Crystals of space group Cmmm: density of states near the Fermi level, mean nearest-neighbour distance and density

The table below lists the density of states near the Fermi level, mean nearest-neighbour distance and density of 7 crystals of space group Cmmm, calculated with HISS in the unnamed code. The column for mean atomic mass needs no calculation, since it follows from the chemical formula.

| crystal | DOS within 0.2 eV of the Fermi level (states/eV per atom) | mean atomic mass (u) | mean nearest-neighbour distance (Å) | density (g/cm³) |
|---|---|---|---|---|
| Hf4C3O | 0.17 | 95.75 | 2.275 | 13.013 |
| Ti4C3O | 0.21 | 30.44 | 2.112 | 5.180 |
| Al7Ru | 0.37 | 36.24 | 2.713 | 4.041 |
| Hf2TaN | 0.31 | 137.98 | 2.189 | 14.208 |
| Al7Ir | 0.27 | 47.64 | 2.712 | 5.281 |
| Hf2TiN | 0.38 | 104.71 | 2.167 | 10.663 |
| ZrHf2N | 0.32 | 115.55 | 2.229 | 10.866 |

At 2.713 Å, the mean nearest-neighbour distance of Al7Ru is the largest listed here. The smallest value, 2.112 Å, is that of Ti4C3O. The mean nearest-neighbour distance does not follow the density in any clear way here. Ti4C3O and Al7Ir have nearly the same density, 5.180 g/cm³ and 5.281 g/cm³, but clearly different mean nearest-neighbour distances, 2.112 Å and 2.712 Å.